Computed Debye temperature, longitudinal speed of sound and Young's modulus of crystals of space group P4/mmm

We compute the Debye temperature, longitudinal speed of sound and Young's modulus of 12 crystals of space group P4/mmm with PBE, using GPAW 26.7.0, and collect the results in the table.

\begin{tabular}{lrrr}
\hline
crystal & elastic Debye temperature (K) & longitudinal speed of sound (km/s) & Young's modulus (GPa) \\
\hline
TaWC2 & 554 & 6.4 & 512.8 \\
ZrTaC2 & 637 & 7.3 & 483.6 \\
ZrNbC2 & 744 & 8.5 & 464.6 \\
ZrVC2 & 777 & 8.7 & 418.0 \\
NbCoRu2 & 469 & 6.3 & 315.2 \\
Hf2SiC & 402 & 5.3 & 242.4 \\
V2SiC & 618 & 7.9 & 232.7 \\
LaSn2Pb & 187 & 3.2 & 64.5 \\
CaSnTe2 & 214 & 3.6 & 56.3 \\
Na2ClF & 358 & 5.0 & 46.0 \\
BaSrCl4 & 205 & 3.8 & 32.3 \\
K4SeS & 213 & 3.8 & 23.5 \\
\hline
\end{tabular}

Crystals with a higher Debye temperature mostly have a higher longitudinal speed of sound as well. An exception is CaSnTe2, whose Debye temperature of 214 K is higher than that of BaSrCl4 (205 K), while its longitudinal speed of sound, 3.6 km/s, is lower than that of BaSrCl4, 3.8 km/s. In ZrVC2 8.7 km/s, ZrNbC2 8.5 km/s, ZrTaC2 7.3 km/s, each step down the group lowers the longitudinal speed of sound.